# Computed band gaps of crystals that contain oxygen

For 7 crystals that contain oxygen, the band gaps were calculated with PBE+U using Quantum ESPRESSO 7.5, and the results are collected in the table. The calculations started from crystal structures that had been relaxed with PBEsol. The column for mean atomic mass was filled in from the formulas, not from the calculations.

| crystal | mean atomic mass (u) | band gap (eV) |
|---|---|---|
| Li2CrO4 (Cmcm) | 19 | 2.55 |
| TiSiO4 (F-43m) | 23 | 4.23 |
| ZnO (rock salt) | 41 | 1.28 |
| Zn2GeO3 (Imm2) | 42 | 0.96 |
| GaInCu2O4 (P-3m1) | 47 | 0.85 |
| ZnCdO2 (P-4m2) | 52 | 0.15 |
| CdO (rock salt) | 64 | 0.00 |

Crystals with a larger band gap mostly had a lower mean atomic mass. Against this tendency, TiSiO4 had a larger band gap than Li2CrO4 (4.23 eV against 2.55 eV) but a mean atomic mass that was higher (23 u against 19 u). The band gap ranged from 0.00 eV for CdO to 4.23 eV for TiSiO4, so these two crystals had the smallest and the largest band gap in the set.